## Calculated density of states near the Fermi level and work function of films that contain silicon

This page collects density of states near the Fermi level and work function for 6 films that contain silicon. All values come from vdW-DF-cx calculations in VASP. We relax the crystal structures with PBE before these calculations.

| crystal | crystal structure | film | DOS within 0.2 eV of the Fermi level (states/eV per atom) | work function (eV) |
|---|---|---|---|---|
| CoNi3Si4(100) | P2_1/m | 7.7 Å | 0.479 | 5.2 |
| WMoSi4(100) | – | 9 Å, Mo at the surface | 0.479 | 4.5 |
| Fe3Si2Pb(10-10) | – | 7 Å, Pb at the surface | 1.038 | 4.4 |
| TiSi(010) | Cmmm | 12.7 Å | 0.682 | 3.7 |
| Ni2SiGe(100) | Pmn2_1 | 10.2 Å | 0.393 | 4.8 |
| TaW2MoSi8(100) | – | 9 Å, Ta at the surface | 0.531 | 4.3 |

As a rule, where the density of states near the Fermi level is higher, the work function is smaller. One departure is seen for CoNi3Si4(100), whose density of states near the Fermi level of 0.479 states/eV per atom is higher than the 0.393 states/eV per atom of Ni2SiGe(100), while its work function of 5.2 eV is larger than the 4.8 eV of Ni2SiGe(100).